This table covers 12 crystals that contain zinc. For each, the elastic constant C33, bulk modulus and mean nearest-neighbour distance were computed with MACE-MPA-0. MACE was used.

```
crystal            C33 (GPa)  bulk modulus (GPa)  mean nearest-neighbour distance (Å)
Zn4SiGeO8 (I-4)          164              122.62                                1.794
La2ZnSiO6 (R-3)          310              166.33                                1.969
Zn3Ga2O6 (R3m)           259              150.56                                1.982
Mg3MnZn2O6 (P3m1)        165              122.41                                2.003
CaZn3O4 (I-42m)          122              108.38                                2.041
Ca3ZnO4 (P-6m2)          163               84.62                                2.227
CaZnTeSe (P3m1)           55               34.70                                2.648
Zn3Pt (P-6m2)            164               92.09                                2.677
Zr2ZnPt (P4mm)           143              125.82                                2.824
Zn2Al7 (P-31m)           100               75.85                                2.830
ZrHfZn (I4mm)            123              112.25                                2.909
ZnSn4Te5 (I4/mmm)         91               36.53                                3.048
```

A tendency is seen between bulk modulus and elastic constant C33. Where the bulk modulus is higher, the elastic constant C33 is mostly higher too. One exception is Zr2ZnPt compared with Zn3Pt: Zr2ZnPt has the higher bulk modulus of the two (125.82 GPa against 92.09 GPa), yet its elastic constant C33 is lower (143 GPa against 164 GPa). Of all entries, the elastic constant C33 of La2ZnSiO6 is highest (310 GPa). That of CaZnTeSe is lowest (55 GPa). If only the 6 crystals that contain oxygen are taken, the mean elastic constant C33 is 197 GPa. For the others, the mean is 113 GPa.